Calculations with LDA, run in Quantum ESPRESSO, provide the volume per atom, density, band gap and lattice parameter c of the 7 crystals of space group R3c that contain oxygen in the table below.

| crystal | volume per atom (Å³) | density (g/cm³) | band gap (eV) | c (Å) |
|---|---|---|---|---|
| TiIrO3 | 10.23 | 9.35 | 0.000 | 15.2855 |
| AlInO3 | 9.90 | 6.36 | 2.628 | 13.1930 |
| NaTaO3 | 11.51 | 7.27 | 2.856 | 13.4959 |
| GaBiO3 | 11.58 | 9.37 | 3.011 | 13.4562 |
| MgTiO3 | 9.85 | 4.05 | 3.457 | 13.5424 |
| ScGaO3 | 10.28 | 5.25 | 4.167 | 13.5773 |
| MgHfO3 | 11.00 | 7.57 | 5.325 | 14.0236 |

The lowest density belongs to MgTiO3 (4.05 g/cm³), the highest density to GaBiO3 (9.37 g/cm³). The density and the volume per atom tend to rise together: a higher density usually comes with a larger volume per atom. The tendency does not hold for TiIrO3 and NaTaO3. Although TiIrO3 has a higher density (9.35 g/cm³ against 7.27 g/cm³), its volume per atom is smaller than that of NaTaO3 (10.23 Å³ against 11.51 Å³). The mean atomic mass divided by the volume per atom determines the density. Expressed in u and Å³, this ratio becomes g/cm³ after multiplication by 1.6605.